A comparison of volume per atom and formation energy across crystals of space group I-4m2

For 9 crystals of space group I-4m2, we collect here the volume per atom and formation energy as obtained from PBEsol calculations carried out in GPAW.

| crystal | volume per atom (Å³) | formation energy (eV/atom) |
|---|---|---|
| GeSn3C2 | 19.49 | 0.70 |
| Si2GeSn3 | 27.32 | 0.13 |
| SiGe4Sn | 24.18 | 0.05 |
| GeSb2Te2Se2 | 28.34 | -0.06 |
| HfSi4C5 | 11.41 | -0.10 |
| In2GeTe4 | 29.30 | -0.11 |
| GeSb2S4 | 22.34 | -0.22 |
| Ti2W2CN | 12.34 | -0.60 |
| YInGeSe4 | 24.65 | -0.81 |

Of all entries, In2GeTe4 shows the largest volume per atom and HfSi4C5 the smallest. Knowing the formation energy of a crystal in this set says little about its volume per atom. If we separate the 3 crystals that contain carbon from the rest, their mean volume per atom is 14.41 Å³, against 26.02 Å³ for the others.